# Computed mean nearest-neighbour distance and surface energy for a set of films with (100) faces that contain phosphorus

The table lists the mean nearest-neighbour distance and surface energy of 9 films with (100) faces that contain phosphorus, all calculated with CHGNet 0.3.0 in the chgnet package.

```
crystal	crystal structure	film	mean nearest-neighbour distance (Å)	surface energy (J/m²)
MnP(100)	Pnma	7.7 Å	2.272	1.3
RuP2(100)	Pnnm	5.1 Å	2.211	1.2
CaCo2P2(100)	I4/mmm	3.8 Å	2.301	0.9
CeRuPO(100)	P4/nmm	4.0 Å	2.263	0.9
Al2BAsP2(100)	Imm2	5.5 Å	2.096	0.4
AlGa2AsP2(100)	I-4m2	7.8 Å	2.359	0.4
GaInP2(100)	Pmn2_1	8.0 Å	2.387	0.3
In3AsP2(100)	Imm2	4.2 Å	2.500	0.2
In3SbP2(100)	Imm2	8.6 Å	2.577	0.2
```

The 3 crystals that contain indium have a mean surface energy of 0.2 J/m², the others one of 0.8 J/m². As a rule, though not without exceptions, a larger mean nearest-neighbour distance goes with a lower surface energy in this table. Compare MnP(100) with Al2BAsP2(100): a larger mean nearest-neighbour distance for MnP(100) (2.272 Å against 2.096 Å) comes with a higher surface energy (1.3 J/m² against 0.4 J/m²).